Computed density of states near the Fermi level and basal-plane product of resistivity and mean free path for crystals of two elements

Listed here are the density of states near the Fermi level and basal-plane product of resistivity and mean free path of 10 crystals of two elements. Each value was computed with PBE in FLEUR. The geometries come from an earlier relaxation with PBEsol.

| crystal | structure | DOS within 0.2 eV of the Fermi level (states/eV per atom) | basal-plane product of resistivity and mean free path (×10⁻¹⁶ Ω m²) |
|---|---|---|---|
| TaAs | WC type | 0.1 | 79.657 |
| WC | WC type | 0.1 | 23.966 |
| AlCu | WC type | 0.2 | 13.190 |
| MoP | WC type | 0.4 | 12.567 |
| ZnPt | P4/mmm | 0.2 | 12.565 |
| CdPd | WC type | 0.4 | 9.304 |
| TiAl | P4/mmm | 0.9 | 8.125 |
| ZnPt | WC type | 0.5 | 7.611 |
| NbRh | P4/mmm | 0.8 | 5.678 |
| RuMo | WC type | 0.9 | 5.327 |

Where the density of states near the Fermi level is higher, the basal-plane product of resistivity and mean free path is mostly smaller. TiAl and NbRh go against this. The density of states near the Fermi level of TiAl is higher, 0.9 states/eV per atom against 0.8 states/eV per atom. Yet its basal-plane product of resistivity and mean free path is larger, 8.125 ×10⁻¹⁶ Ω m² against 5.678 ×10⁻¹⁶ Ω m². The basal-plane product of resistivity and mean free path ranges from 5.327 ×10⁻¹⁶ Ω m² for RuMo to 79.657 ×10⁻¹⁶ Ω m² for TaAs.